Here we have 7 crystals that contain carbon. For each one the table gives the maximum zone-centre phonon frequency without LO shift and minimum optical phonon frequency. These are calculated values, from PET-OMat-S runs in UPET 0.3.1.

| crystal | structure | max. phonon at Γ, no LO shift (cm⁻¹) | min. optical phonon at Γ (cm⁻¹) |
|---|---|---|---|
| MgSnTeC | R3m | 486 | 51.4 |
| TaSi2C3 | I-4m2 | 780 | 155.3 |
| GeSn3C2 | P6_3mc | 531 | 31.9 |
| Ge12SnC3 | Pm | 602 | 30.6 |
| Hf2TaNbCN3 | P4mm | 610 | 90.1 |
| NbW3CN3 | P3m1 | 709 | 71.0 |
| Mn3In2Re3C2 | Pmmm | 794 | 72.7 |

A rough rule holds in this set. A higher minimum optical phonon frequency tends to come with a higher maximum zone-centre phonon frequency without LO shift. Treat it as a tendency only. Here is a case that breaks the rule. MgSnTeC has a minimum optical phonon frequency of 51.4 cm⁻¹, Ge12SnC3 one of 30.6 cm⁻¹. So the minimum optical phonon frequency is higher for MgSnTeC. Its maximum zone-centre phonon frequency without LO shift is 486 cm⁻¹, though, and that is lower than 602 cm⁻¹ for Ge12SnC3.